For 10 crystals of space group Pmn2_1, the minimum direct gaps were calculated with GLLB-SC in GPAW and collected in the table below. All crystal structures came from an earlier relaxation with PBEsol. Unlike the other columns, the mean atomic mass came directly from the formula of each crystal.

\begin{tabular}{lrr}
\hline
crystal & minimum direct gap (eV) & mean atomic mass (u) \\
\hline
GePbSeS & 0.85 & 98 \\
Sr2Li2TeC & 1.74 & 55 \\
HfTiO4 & 6.11 & 48 \\
GaAlP2 & 2.49 & 40 \\
Si3Ge & 1.04 & 39 \\
InHO2 & 4.15 & 37 \\
SnSiO4 & 4.28 & 35 \\
GaHO2 & 5.75 & 26 \\
Li3VO4 & 6.08 & 17 \\
AlHO2 & 9.62 & 15 \\
\hline
\end{tabular}

Where the mean atomic mass was higher, the minimum direct gap was mostly smaller. An example that did not follow was HfTiO4 against InHO2. The mean atomic mass was 48 u for HfTiO4 and 37 u for InHO2, yet the minimum direct gap of HfTiO4 (6.11 eV) was larger than that of InHO2 (4.15 eV). At the two ends of the range of minimum direct gap stood AlHO2 with 9.62 eV and GePbSeS with 0.85 eV. The series AlHO2 9.62 eV, GaHO2 5.75 eV, InHO2 4.15 eV differed in only one element, taken from successive rows of one group, and its minimum direct gap decreased step by step. Averaged over the 6 crystals that contain oxygen, the minimum direct gap was 6.00 eV. For the remaining crystals the mean was 1.53 eV.